This table holds calculated electron affinity and band gap for 8 films that contain sulfur. I ran the calculations in GPAW at the HSE06@PBE level. Before the calculations, the crystal structures had been relaxed with r2SCAN.

| crystal | crystal structure | film | electron affinity (eV) | band gap (eV) |
|---|---|---|---|---|
| CaSO4(100) | Cmcm | 7.0 Å | 1.3 | 7.5 |
| MgCdS2(11-20) | P3m1 | 4.1 Å | 3.3 | 3.9 |
| ZrSO(100) | P4/nmm | 3.6 Å | 3.7 | 3.3 |
| Zn2CdS3(100) | Cmc2_1 | 11.9 Å | 3.7 | 3.3 |
| Zn2TeS(11-20) | R3m | 6.1 Å | 3.4 | 2.7 |
| SnS2(001) | Fd-3m | 5.2 Å | 4.4 | 2.2 |
| PbSnS2(010) | Amm2 | 6.2 Å | 3.8 | 1.3 |
| RuS2(001) | Pnnm | 19.8 Å | 4.5 | 1.0 |

As a rule, the band gap falls as the electron affinity rises in this table, though not in every case. I note ZrSO(100) and Zn2TeS(11-20) as one departure from the rule. The electron affinity of ZrSO(100) (3.7 eV) is larger than that of Zn2TeS(11-20) (3.4 eV), and still its band gap, 3.3 eV, is larger than 2.7 eV. In this table the largest electron affinity belongs to RuS2(001), with 4.5 eV, and the smallest electron affinity to CaSO4(100), with 1.3 eV.